A computational survey of maximum zone-centre phonon frequency without LO shift and minimum optical phonon frequency in crystals that contain silicon

Using UPET 0.3.1 at the PET-OMat-S level, we have calculated the maximum zone-centre phonon frequency without LO shift and minimum optical phonon frequency of 9 crystals that contain silicon. The results are collected in the table below. Unlike the other columns, the mean atomic mass is determined by the formula and not by calculation.

| crystal | structure | mean atomic mass (u) | max. phonon at Γ, no LO shift (cm⁻¹) | min. optical phonon at Γ (cm⁻¹) |
|---|---|---|---|---|
| Al2Si2O7 | Fd-3m | 20.19 | 946 | -191.2 |
| Si7C3 | I-4m2 | 23.26 | 795 | -568.2 |
| ZrSiN2 | Pmmn | 36.83 | 734 | -447.2 |
| CoPd3Si8 | Cmmm | 50.24 | 343 | 29.2 |
| SiGe | P6_3/mmc | 50.36 | 459 | 64.8 |
| Hf2Ti3Nb3Si8 | Pmm2 | 62.75 | 391 | -83.5 |
| Hf3SiN4 | Pm-3m | 77.45 | 510 | -421.1 |
| CoPtSiGe | P4mm | 88.68 | 370 | 119.7 |
| SiPb11 | P1 | 192.27 | 110 | 17.3 |

The maximum zone-centre phonon frequency without LO shift and the minimum optical phonon frequency broadly move in opposite directions: where the former is higher, the latter is usually lower. Comparing Al2Si2O7 with ZrSiN2 illustrates a departure from the trend. With a maximum zone-centre phonon frequency without LO shift of 946 cm⁻¹ against 734 cm⁻¹, Al2Si2O7 might be expected to follow the pattern, yet its minimum optical phonon frequency of -191.2 cm⁻¹ is higher than the -447.2 cm⁻¹ found for ZrSiN2. The highest minimum optical phonon frequency in the table belongs to CoPtSiGe (119.7 cm⁻¹), and the lowest to Si7C3 (-568.2 cm⁻¹). Imaginary phonon frequencies appear in the table as negative values. Their occurrence demonstrates that the structure is not stable in the form considered.